**Crystals of space group Pc that contain sulfur and their calculated lattice parameter b, density and lattice parameter c**

The following table gives calculated values of lattice parameter b, density and lattice parameter c for 7 crystals of space group Pc that contain sulfur. The calculations were carried out in UPET at the PET-MAD-S 1.6 level.

```json
[
  {"crystal": "Pd2TeSeS2", "b (Å)": 5.87, "density (g/cm³)": 5.809, "c (Å)": 8.2014},
  {"crystal": "HfWS4", "b (Å)": 6.01, "density (g/cm³)": 7.193, "c (Å)": 6.3550},
  {"crystal": "ZrWS4", "b (Å)": 6.03, "density (g/cm³)": 5.840, "c (Å)": 6.3647},
  {"crystal": "Ru2SnSeS2", "b (Å)": 6.07, "density (g/cm³)": 7.172, "c (Å)": 6.1991},
  {"crystal": "ZrTiS4", "b (Å)": 6.24, "density (g/cm³)": 3.925, "c (Å)": 6.0365},
  {"crystal": "CdCu2SnSe2S2", "b (Å)": 8.10, "density (g/cm³)": 5.277, "c (Å)": 8.0702},
  {"crystal": "GeSeS", "b (Å)": 8.19, "density (g/cm³)": 3.885, "c (Å)": 6.2157}
]
```

The density and the lattice parameter b broadly move in opposite directions, so that crystals whose density is higher usually have a smaller lattice parameter b. One pair that departs from this trend is Ru2SnSeS2 and Pd2TeSeS2. Although the density of Ru2SnSeS2 is higher (7.172 g/cm³ compared with 5.809 g/cm³), its lattice parameter b of 6.07 Å is larger than the 5.87 Å found for Pd2TeSeS2. Although the density is almost identical for ZrTiS4 (3.925 g/cm³) and GeSeS (3.885 g/cm³), their lattice parameter b differs markedly, at 6.24 Å against 8.19 Å. Within the table, HfWS4 has the highest density, at 7.193 g/cm³, while GeSeS has the lowest, at 3.885 g/cm³.